## Crystals of space group P-6 and their calculated formation energy, density and volume per atom

This table covers 10 crystals of space group P-6. For each crystal it gives the formation energy, density and volume per atom. The values come from calculations with PBEsol, run in VASP.

```
crystal      formation energy (eV/atom)  density (g/cm³)  volume per atom (Å³)
LaCeCl6                          -2.384             4.02                  25.4
TaMoN2                           -0.924            11.54                  11.0
TaVCN                            -0.660            10.21                  10.5
VW2N3                            -0.610            12.50                  10.2
Hf3ZnGa3Co2                      -0.561            11.24                  15.2
TaNb5P6                          -0.501             6.54                  17.6
MgAuPt4                          -0.315            17.96                  15.4
SrZrZn6Ge3                       -0.286             6.78                  17.6
SrHfZn6Ge3                       -0.241             7.57                  17.5
SrTiZn6Ge3                       -0.205             6.56                  17.2
```

The volume per atom ranges from 10.2 Å³ for VW2N3 to 25.4 Å³ for LaCeCl6. Where the volume per atom is larger, the density is usually lower. MgAuPt4 and TaVCN go against this tendency. The volume per atom of MgAuPt4 is larger, at 15.4 Å³ against 10.5 Å³. Yet its density is higher, at 17.96 g/cm³ against 10.21 g/cm³. Why is MgAuPt4 the denser crystal? Its atoms take up more room than those of TaVCN. But they are also heavier, with a mean mass of 166.9 u against 64.5 u. Density equals mean atomic mass over volume per atom. The larger mass outweighs the larger volume. Going down the group in SrTiZn6Ge3 17.2 Å³, SrZrZn6Ge3 17.6 Å³, SrHfZn6Ge3 17.5 Å³, the volume per atom neither rises nor falls all the way. 3 crystals in the table contain nitrogen. Their mean volume per atom is 10.6 Å³. The mean for the other crystals is 18.0 Å³.